We calculated the volume per atom and band gap of 8 crystals with the zinc-blende structure with PBE+D2, using Quantum ESPRESSO 7.5, and collect the results here. The mean atomic mass is not a result of the calculations. It follows directly from the formula.

| crystal | volume per atom (Å³) | band gap (eV) | mean atomic mass (u) |
|---|---|---|---|
| BN | 5.889 | 4.5 | 12.41 |
| SiC | 10.310 | 1.4 | 20.05 |
| AlN | 10.531 | 3.3 | 20.49 |
| BP | 11.508 | 1.2 | 20.89 |
| BAs | 13.605 | 1.2 | 42.87 |
| SiGe | 20.905 | 0.5 | 50.36 |
| InN | 15.549 | 0.0 | 64.41 |
| CuI | 26.295 | 1.3 | 95.22 |

The band gap spans from 0.0 eV for InN to 4.5 eV for BN. On the whole, a larger band gap goes with a lower mean atomic mass, but not in every case. One exception is CuI, with a band gap of 1.3 eV and a mean atomic mass of 95.22 u, compared with SiGe, with a band gap of 0.5 eV and a mean atomic mass of 50.36 u. Its band gap is larger, but its mean atomic mass is higher. Crystals that contain nitrogen, 3 in this table, average 2.6 eV in band gap, while the others average 1.1 eV.